### A table of density and formation energy for crystals of space group Cm

Below are calculated values of the density and formation energy for 11 crystals of space group Cm, obtained with r2SCAN in VASP.

```
crystal         density (g/cm³)  formation energy (eV/atom)
MgZn2Si2GeP6                3.2                       −0.24
AlGa2P3                     3.5                       −0.59
MnCdTe2                     5.2                       −0.58
Ge11Sn                      5.3                        0.02
AlIn6Sb2As5                 5.4                       −0.35
In3SbAs2                    5.6                       −0.32
ZnCdO2                      6.2                       −1.38
AlGa2In3Te6                 6.3                       −0.31
ZnCd2Hg3Te3Se3              6.7                       −0.42
Ga2InBi2As                  6.8                       −0.13
ZrNb2Pb3O9                  8.3                       −2.39
```

Ge11Sn stands out with the highest formation energy, 0.02 eV/atom, whereas the lowest value, −2.39 eV/atom, is found for ZrNb2Pb3O9. Across this set, knowing the formation energy of a crystal says little about its density.